Calculated band gaps for 11 crystals of four elements are tabulated here. Method: LDA (VWN), program: FLEUR. The crystal structures had been relaxed with HSE06 before these calculations. Unlike the other columns, the mean atomic mass needs no calculation: the formula fixes it.

```
crystal,structure,band gap (eV),mean atomic mass (u)
Ba2ScTaO6,Fm-3m,3.047,59.7
Sr2HfTiO6,P4/mmm,1.833,49.8
Ca2HfTiO6,P4/mmm,1.701,40.3
LiAlCd2Se4,I-42m,1.439,71.8
AgHgSCl,Pmma,1.218,94.0
Cd2SiGeP4,I-4,1.183,56.2
AlGaAsP,Pmm2,1.153,50.7
Zr4PdPt3Ge4,P-43m,0.994,112.3
Hf4PdPt3Ge4,P-43m,0.907,141.3
Ti4PdPt3Ge4,P-43m,0.847,97.8
MgPb2SeS2,P-3m1,0.291,97.0
```

The band gap ranges from 0.291 eV for MgPb2SeS2 to 3.047 eV for Ba2ScTaO6. As a rule, though not without exceptions, a crystal with a larger band gap has a lower mean atomic mass. LiAlCd2Se4 and AlGaAsP run against this: LiAlCd2Se4 has the larger band gap (1.439 eV against 1.153 eV), yet its mean atomic mass is higher, 71.8 u against 50.7 u. Along Ti4PdPt3Ge4 0.847 eV, Zr4PdPt3Ge4 0.994 eV, Hf4PdPt3Ge4 0.907 eV, one element moves down its group, but the band gap neither rises nor falls all the way. Mean band gap: 2.194 eV for the 3 crystals that contain oxygen, 1.004 eV for the rest.